## Density and Poisson's ratio: results for crystals that contain zinc

Calculations with PET-OMAD-S in UPET gave density and Poisson's ratio for 8 crystals that contain zinc, as tabulated below.

| crystal | density (g/cm³) | Poisson's ratio |
|---|---|---|
| ZnTe (zinc blende) | 5.7 | 0.2937 |
| ZnSiSb2 (P3m1) | 5.1 | 0.3346 |
| ZnCdTeSe (P3m1) | 5.7 | 0.3347 |
| ZnCdTeSe (Pmm2) | 5.7 | 0.3351 |
| ZnCdHgTe3 (Cm) | 6.6 | 0.3391 |
| ZnCd2TeS2 (P3m1) | 5.2 | 0.3463 |
| ZrZnH6 (R-3m) | 5.1 | 0.3512 |
| Ta2Zn3CdN6 (C2) | 8.8 | 0.3780 |

At the top of the Poisson's ratio range is Ta2Zn3CdN6 with 0.3780. At the bottom is ZnTe with 0.2937. In this table, density and Poisson's ratio show no clear relation. Mean Poisson's ratio is 0.3298 for the 5 crystals that contain tellurium and 0.3546 for the rest.